The table below lists the elastic constant C33 and bulk modulus of 8 crystals of three elements, calculated with optB88-vdW in VASP.

```json
[
  {"crystal": "Pb2TeSe", "structure": "R-3m", "C33 (GPa)": 65.66, "bulk modulus (GPa)": 46.1},
  {"crystal": "Sn2TeSe", "structure": "R-3m", "C33 (GPa)": 67.81, "bulk modulus (GPa)": 46.3},
  {"crystal": "Pb3SeS2", "structure": "P-3m1", "C33 (GPa)": 79.94, "bulk modulus (GPa)": 55.5},
  {"crystal": "GeCO4", "structure": "I-4", "C33 (GPa)": 102.66, "bulk modulus (GPa)": 64.8},
  {"crystal": "AuPd2Sn", "structure": "P4/mmm", "C33 (GPa)": 153.97, "bulk modulus (GPa)": 137.6},
  {"crystal": "CuPd2Sn", "structure": "P4/mmm", "C33 (GPa)": 181.10, "bulk modulus (GPa)": 140.4},
  {"crystal": "GaBP2", "structure": "P-4m2", "C33 (GPa)": 216.51, "bulk modulus (GPa)": 108.5},
  {"crystal": "WSiGe", "structure": "I4mm", "C33 (GPa)": 384.59, "bulk modulus (GPa)": 186.1}
]
```

- Of all the crystals here, WSiGe has the highest elastic constant C33 (384.59 GPa), while Pb2TeSe has the lowest (65.66 GPa).
- Looking down the columns, the crystals with the higher elastic constant C33 usually also have the higher bulk modulus.
- Compare GaBP2 and AuPd2Sn: the elastic constant C33 is higher for GaBP2 (216.51 GPa, against 153.97 GPa), but the bulk modulus is lower (108.5 GPa, against 137.6 GPa).
- The 3 crystals that contain selenium have a mean elastic constant C33 of 71.14 GPa, the others one of 207.77 GPa.